Maximum atomic spin moment, change in volume per atom and distance to the site's neighbours for a set of point defects in crystals that contain chromium

We calculated the maximum atomic spin moment, change in volume per atom and distance to the site's neighbours of 7 point defects in crystals that contain chromium with PBEsol in the unnamed code and give the results in the table.

| crystal | crystal structure | defect | max. spin moment of an atom (μB) | change in volume (%) | mean distance to neighbours (Å) |
|---|---|---|---|---|---|
| MgMnCr4Se8 | F-43m | Cd-doped, cell of 28 atoms | 4.0 | 1.690 | 2.73 |
| CrF2 | P2_1/c | 12.5% O, −1.2% biaxial strain in the (100) plane | 3.0 | -7.890 | 1.90 |
| Mg6ZnCrO8 | P4/mmm | P-doped, cell of 32 atoms | 2.7 | 5.824 | 2.29 |
| MnCrAs | P4/nmm | Fe-doped, cell of 24 atoms | 2.7 | -0.203 | 2.56 |
| MnCrO4 | Cmmm | N-doped, cell of 24 atoms | 2.1 | 0.097 | 1.85 |
| ZrTi5CrN7 | I4mm | 20% Fe | 1.9 | -1.532 | 2.08 |
| Li2CrO4 | Cmcm | 25% V | 0.2 | 0.695 | 1.71 |

Sorting by distance to the site's neighbours roughly sorts by maximum atomic spin moment as well, in the same direction. P-doped Mg6ZnCrO8 and CrF2 with 12.5% O go the other way. Although the distance to the site's neighbours of P-doped Mg6ZnCrO8 is larger (2.29 Å versus 1.90 Å), its maximum atomic spin moment of 2.7 μB is smaller than the 3.0 μB found for CrF2 with 12.5% O.

The maximum atomic spin moment is largest for Cd-doped MgMnCr4Se8 (4.0 μB) and smallest for Li2CrO4 with 25% V (0.2 μB). Taking only the 3 crystals that contain oxygen, the mean maximum atomic spin moment comes to 1.7 μB, against 2.9 μB for the remaining ones.